Elastic constant C33 and volume per atom of crystals of space group R-3c

This table summarises the elastic constant C33 and volume per atom of 9 crystals of space group R-3c. The values are not measured but were calculated with PBE in the unnamed plane-wave code.

```json
[
  {"crystal": "Ga2O3", "C33 (GPa)": 323.5, "volume per atom (Å³)": 10.06},
  {"crystal": "GaBO3", "C33 (GPa)": 255.4, "volume per atom (Å³)": 8.91},
  {"crystal": "In2O3", "C33 (GPa)": 198.0, "volume per atom (Å³)": 13.24},
  {"crystal": "ScBO3", "C33 (GPa)": 196.2, "volume per atom (Å³)": 10.25},
  {"crystal": "Al2S3", "C33 (GPa)": 178.4, "volume per atom (Å³)": 17.55},
  {"crystal": "Sr3LiTaO6", "C33 (GPa)": 174.9, "volume per atom (Å³)": 14.45},
  {"crystal": "InBO3", "C33 (GPa)": 173.8, "volume per atom (Å³)": 10.88},
  {"crystal": "Ga2S3", "C33 (GPa)": 143.4, "volume per atom (Å³)": 18.73},
  {"crystal": "In2S3", "C33 (GPa)": 103.0, "volume per atom (Å³)": 22.93}
]
```

At the extremes of the table are Ga2O3, whose elastic constant C33 of 323.5 GPa is the highest elastic constant C33 listed, and In2S3, whose elastic constant C33 of 103.0 GPa is the lowest elastic constant C33. In general, the volume per atom decreases as the elastic constant C33 increases, although the correspondence is not strict. Al2S3 departs from this tendency. Its elastic constant C33 is higher than that of InBO3 (178.4 GPa against 173.8 GPa), yet its volume per atom is larger (17.55 Å³ against 10.88 Å³). In the series Al2S3 178.4 GPa, Ga2S3 143.4 GPa, In2S3 103.0 GPa, a single element is replaced by the next one down its group, and the elastic constant C33 falls at each step. Separating out the 3 crystals that contain sulfur gives a mean elastic constant C33 of 141.6 GPa for this group and 220.3 GPa for the others.